Calculated elastic constant C12, elastic constant C44, volume per atom and elastic constant C11 for crystals of four elements

The table below lists the elastic constant C12, elastic constant C44, volume per atom and elastic constant C11 of 6 crystals of four elements, all calculated with PBEsol in VASP 6.6.1.

```
crystal             C12 (GPa)  C44 (GPa)  volume per atom (Å³)  C11 (GPa)
Mg4ZnSnO6 (P-3m1)        94.2       46.8                  10.4      260.2
MgIn2GeN4 (I-4)         122.7      100.2                  13.5      194.9
Ca4SbPO (I4mm)           30.3       34.5                  23.3      118.2
Sr3ZrTi2O9 (P-3m1)      105.8      115.5                  12.6      312.2
BaNa2BrN (P4/mmm)        19.0       17.3                  24.7       58.8
Sr2HfGeO6 (Fm-3m)       107.5      106.2                  12.2      334.5
```

The volume per atom tends to run against the elastic constant C11, being smaller for most crystals whose elastic constant C11 is higher. Sr3ZrTi2O9 and Mg4ZnSnO6 go against this tendency: with an elastic constant C11 of 312.2 GPa, Sr3ZrTi2O9 exceeds Mg4ZnSnO6 (260.2 GPa) in this respect, yet its volume per atom, 12.6 Å³, is larger than that of Mg4ZnSnO6, 10.4 Å³. Of all the crystals listed, BaNa2BrN has the largest volume per atom (24.7 Å³) and Mg4ZnSnO6 the smallest (10.4 Å³).